# Calculated values of estimated Vickers hardness and lattice parameter a across crystals of space group Imm2 that contain germanium

What follows is a table of estimated Vickers hardness and lattice parameter a for 6 crystals of space group Imm2 that contain germanium, computed with SevenNet 0.13.0 at the SevenNet-l3i5 level. The mean atomic mass listed here follows from the formula and is therefore independent of the calculations.

```
crystal	mean atomic mass (u)	estimated Vickers hardness (GPa)	a (Å)
Ge7Sn3	86	3	4.22
Si3Ge7	59	5	4.00
Si3GeC2	30	11	3.22
Si2Ge3Sn	65	4	4.07
SiGe9	68	4	4.04
SiGe	50	6	3.96
```

The estimated Vickers hardnesses and lattice parameters a in the table broadly move in opposite directions, so that a crystal with a higher estimated Vickers hardness usually has a smaller lattice parameter a. The estimated Vickers hardness ranges from 3 GPa for Ge7Sn3 up to 11 GPa for Si3GeC2.